Table of calculated density, volume per atom, Fermi velocity and density of states near the Fermi level: crystals that contain gold

The values in this table come from WC calculations in SIESTA and cover the density, volume per atom, Fermi velocity and density of states near the Fermi level of 13 crystals that contain gold.

| crystal | structure | density (g/cm³) | volume per atom (Å³) | mean Fermi velocity (×10⁵ m/s) | DOS within 0.2 eV of the Fermi level (states/eV per atom) |
|---|---|---|---|---|---|
| AgAu3 | I4/mmm | 17.06 | 17.0 | 12.597 | 0.27 |
| In2Au | antifluorite | 9.94 | 23.8 | 11.621 | 0.35 |
| Ga2Au | antifluorite | 9.64 | 19.3 | 11.569 | 0.31 |
| CuAuSn2 | P-3m1 | 9.99 | 20.7 | 11.531 | 0.32 |
| InAgAu2 | I-4m2 | 14.15 | 18.1 | 11.211 | 0.29 |
| Al2Au | antifluorite | 7.54 | 18.4 | 11.056 | 0.30 |
| AuPdSnSb | P3m1 | 10.35 | 21.8 | 8.737 | 0.40 |
| InAuPdSb | P3m1 | 10.45 | 21.5 | 8.441 | 0.35 |
| AlAuSn2 | P-3m1 | 8.30 | 23.1 | 7.327 | 0.40 |
| InNiAu2 | I-4m2 | 14.41 | 16.3 | 6.570 | 0.50 |
| Ta2AuPd | Pmmm | 16.82 | 16.4 | 5.773 | 0.57 |
| Ta2AgAu | Pmmm | 16.19 | 17.1 | 4.928 | 0.76 |
| AuBr | rock salt | 10.02 | 22.9 | 4.534 | 0.36 |

AgAu3 has the highest density in the table, at 17.06 g/cm³, and Al2Au the lowest, at 7.54 g/cm³. Crystals with a larger volume per atom mostly have a lower density.

The tendency does not hold between AuBr and Al2Au: the volume per atom is 22.9 Å³ for AuBr and 18.4 Å³ for Al2Au, but the density is 10.02 g/cm³ for AuBr and 7.54 g/cm³ for Al2Au, so AuBr has the higher density. Although AuBr takes up more room per atom than Al2Au, it has the higher density. The reason is the mean atomic mass: 138.4 u for AuBr against 83.6 u for Al2Au. The heavier atoms more than offset the larger volume. AuPdSnSb and Ga2Au also depart from the tendency: AuPdSnSb has the larger volume per atom (21.8 Å³ against 19.3 Å³), yet its density is higher (10.35 g/cm³ against 9.64 g/cm³). Density equals the mean atomic mass over the volume per atom. For AuPdSnSb the mean atomic mass is 136.0 u, for Ga2Au it is 112.1 u, and this gap is large enough that AuPdSnSb ends up denser despite its larger volume per atom. Among the 3 crystals that contain silver, the mean density is 15.80 g/cm³, against 10.75 g/cm³ for all other entries.